## Films with (11-20) faces and their computed electron affinity and ionisation energy

Here we have 10 films with (11-20) faces. Their electron affinity and ionisation energy were computed with SCAN, using VASP. For the structures, we relied on a prior relaxation with r2SCAN.

| crystal | crystal structure | film | electron affinity (eV) | ionisation energy (eV) |
|---|---|---|---|---|
| HgSe(11-20) | wurtzite | 8.9 Å | 4.7 | 5.625 |
| KSn2AsBr2(11-20) | P-6m2 | 6.3 Å | 4.2 | 4.527 |
| Cd2HgS3(11-20) | P3m1 | 4.1 Å | 4.0 | 6.054 |
| CdTe(11-20) | wurtzite | 13.8 Å | 3.9 | 5.554 |
| SrAlSnH(11-20) | P3m1 | 8.9 Å | 3.5 | 4.000 |
| Si4GeSn(11-20) | P3m1 | 4.0 Å, H-capped | 3.0 | 5.228 |
| K2PtSi2(11-20) | P-3m1 | 5.7 Å | 2.6 | 3.022 |
| KYS2(11-20) | R-3m | 6.1 Å | 2.3 | 4.474 |
| Ba2PCl(11-20) | R-3m | 9.2 Å | 1.5 | 3.026 |
| Cs2O(11-20) | R-3m | 4.1 Å | 0.9 | 1.975 |

As a rule, crystals with a larger electron affinity here also have a higher ionisation energy, though not every pair follows it. Look at KSn2AsBr2(11-20) and CdTe(11-20) to see that the rule is not strict: KSn2AsBr2(11-20) has a larger electron affinity (4.2 eV against 3.9 eV), but a lower ionisation energy (4.527 eV against 5.554 eV). At one end of the electron affinity range we find HgSe(11-20) with 4.7 eV, and at the other end Cs2O(11-20) with 0.9 eV.